The table summarizes PBEsol results from GPAW for the band gap, density and volume per atom of 11 crystals that contain sulfur.

```
crystal    structure  band gap (eV)  density (g/cm³)  volume per atom (Å³)
Co3Pb2S2        R-3m            0.0             9.66                16.098
Co3GeSnS2       R-3m            0.0             7.31                14.026
PtSn3S8         R-3m            0.9             4.97                22.477
ZrTi7S8        P-6m2            0.0             4.81                14.737
Rb2Pd3S4        Fmmm            1.1             4.71                24.232
MgZn3S4        Pm-3m            0.0             4.47                16.202
Ba2Li2CS       P-6m2            0.4             4.30                21.389
VSnS4           Cmmm            0.0             4.08                20.199
MnZnS2          P3m1            0.2             3.78                20.240
Li2MnSnS4      I-42m            0.6             3.07                21.373
LiGaS2          P2_1            2.4             2.88                20.303
```

There is a general trend for the volume per atom to be larger where the band gap is larger. Not every crystal follows this pattern. Compare LiGaS2 and PtSn3S8, whose band gap values are 2.4 eV and 0.9 eV, respectively. Although the band gap of LiGaS2 is larger, its volume per atom (20.303 Å³) is smaller than that of PtSn3S8 (22.477 Å³). Splitting the table helps here: the 3 crystals that contain lithium average 1.1 eV in band gap, the remaining ones 0.3 eV.